Survey of mean nearest-neighbour distance, density and formation energy in crystals that contain niobium

Using VASP with PBE, we computed the mean nearest-neighbour distance, density and formation energy for a set of 10 crystals that contain niobium, listed in the table that follows.

\begin{tabular}{lrrrr}
\hline
crystal & structure & mean nearest-neighbour distance (Å) & density (g/cm³) & formation energy (eV/atom) \\
\hline
Ta3Nb3Pb2 & R32 & 2.7658 & 13.23 & 0.202 \\
TaNbGe2 & P4/mmm & 2.6279 & 9.57 & 0.006 \\
HfNbCo4Si4 & Cmmm & 2.3513 & 7.85 & -0.659 \\
NbCrN2 & P-6m2 & 2.1140 & 7.43 & -0.694 \\
Nb2AsP3 & Cm & 2.5144 & 5.87 & -0.667 \\
YNbO4 & I4\_1/a & 1.9598 & 5.38 & -3.212 \\
ZrNb3Si2C6 & P3m1 & 2.0078 & 5.16 & -0.026 \\
KSrNb2O6 & P4/mmm & 2.1848 & 5.14 & -2.757 \\
MgNb2O6 & P4\_2/mnm & 1.9998 & 4.84 & -2.746 \\
TiNbV2Si8 & Pmm2 & 2.4921 & 4.64 & -0.383 \\
\hline
\end{tabular}

As a rule, though not without exceptions, a crystal with a larger mean nearest-neighbour distance in this table also has a higher formation energy. Not every crystal fits, though. Nb2AsP3 has a mean nearest-neighbour distance of 2.5144 Å against 2.0078 Å for ZrNb3Si2C6, but its formation energy, at -0.667 eV/atom, is lower than the -0.026 eV/atom of ZrNb3Si2C6. ZrNb3Si2C6 and MgNb2O6 have nearly the same mean nearest-neighbour distance (2.0078 Å and 1.9998 Å), but their values of formation energy differ clearly: -0.026 eV/atom against -2.746 eV/atom.